The ionisation energy and effective electron mass in this table belong to 10 single layers and result from calculations with LDA in VASP 6.6.1. You start from structures that were already relaxed with PBEsol.

| crystal | ionisation energy (eV) | electron mass (mₑ) |
|---|---|---|
| InCl3 | 8.303 | 0.71 |
| BiCl3 | 7.890 | 0.70 |
| SbCl3 | 7.296 | 0.66 |
| NaSbBr4 | 6.892 | 0.44 |
| AgSbBr4 | 6.107 | 0.40 |
| LiSbBr4 | 6.769 | 0.36 |
| Bi2S3 | 6.077 | 0.26 |
| In2S3 | 6.082 | 0.25 |
| In2SeS | 6.356 | 0.20 |
| Sb2S3 | 5.551 | 0.20 |

The 3 crystals that contain chlorine have a mean effective electron mass of 0.69 mₑ. The others average 0.30 mₑ. You can see a tendency for the effective electron mass to be larger where the ionisation energy is higher. The tendency breaks for In2SeS and Bi2S3. With 6.356 eV against 6.077 eV, the ionisation energy of In2SeS is higher, yet its effective electron mass (0.20 mₑ) is smaller than that of Bi2S3 (0.26 mₑ).